# Properties of silicon interstitials: density of states near the Fermi level and defect formation energy

Calculations with PBE, performed in GPAW, provide the density of states near the Fermi level and defect formation energy of the 11 silicon interstitials shown below.

```
crystal    crystal structure                             defect  DOS within 0.4 eV of the Fermi level (states/eV per atom)  defect formation energy (eV)
Si4GeC3                P-43m  Si interstitial, cell of 33 atoms                                                       0.08                          2.39
Si3C                   P-4m2  Si interstitial, cell of 33 atoms                                                       0.14                          2.01
SiAs2                   Pa-3  Si interstitial, cell of 25 atoms                                                       0.25                          1.87
CaSi2                   R-3m  Si interstitial, cell of 25 atoms                                                       0.25                          2.13
Hf6AlSiC4              P-6m2  Si interstitial, cell of 37 atoms                                                       0.25                          0.10
CaZn2Si2                Imm2  Si interstitial, cell of 26 atoms                                                       0.27                          2.22
CoNi3Si8               Pm-3m  Si interstitial, cell of 25 atoms                                                       0.29                          4.36
Sc2Pt3Si2               Pbam  Si interstitial, cell of 29 atoms                                                       0.32                          3.03
PtSi                    Pnma  Si interstitial, cell of 33 atoms                                                       0.33                          6.03
WSiC2                 P6_3mc  Si interstitial, cell of 33 atoms                                                       0.36                          1.38
Zr3Ti2Si3           P6_3/mcm  Si interstitial, cell of 33 atoms                                                       0.59                          0.33
```

The density of states near the Fermi level and the defect formation energy of these crystals show no evident connection. The highest density of states near the Fermi level belongs to the Si interstitial in Zr3Ti2Si3 (0.59 states/eV per atom), the lowest to the Si interstitial in Si4GeC3 (0.08 states/eV per atom). A mean density of states near the Fermi level of 0.21 states/eV per atom is found for the 4 crystals that contain carbon, against 0.33 states/eV per atom for all others in the table.

Only neutral defects are treated, and the energies assume exchange of atoms with the pure elements.